For 7 crystals that contain gallium, the mean nearest-neighbour distance and elastic constant C33 were calculated in VASP at the r2SCAN level and are listed below.

| crystal | structure | mean nearest-neighbour distance (Å) | C33 (GPa) |
|---|---|---|---|
| Al2GaBiAs2 | P3m1 | 2.5028 | 129 |
| GaInSb2 | P3m1 | 2.7101 | 104 |
| GaAgTe2 | P-4m2 | 2.6904 | 65 |
| AlGaInSb3 | P6_3mc | 2.6973 | 110 |
| AlGaIn2Sb4 | P-4m2 | 2.7217 | 75 |
| GaHgSbSe | R3m | 2.5604 | 104 |
| Cr2Ga | I4/mmm | 2.4405 | 297 |

As a general tendency, a larger mean nearest-neighbour distance goes with a lower elastic constant C33 in this table. Compare GaInSb2 with GaAgTe2. The mean nearest-neighbour distance of GaInSb2 is larger (2.7101 Å against 2.6904 Å), yet its elastic constant C33 (104 GPa) is higher than that of GaAgTe2 (65 GPa). At the top of the mean nearest-neighbour distance range sits AlGaIn2Sb4 with 2.7217 Å. At the bottom is Cr2Ga with 2.4405 Å.

Not all of these crystals are known to be makeable. Calculations of this kind do not settle the question, and some exist only on paper.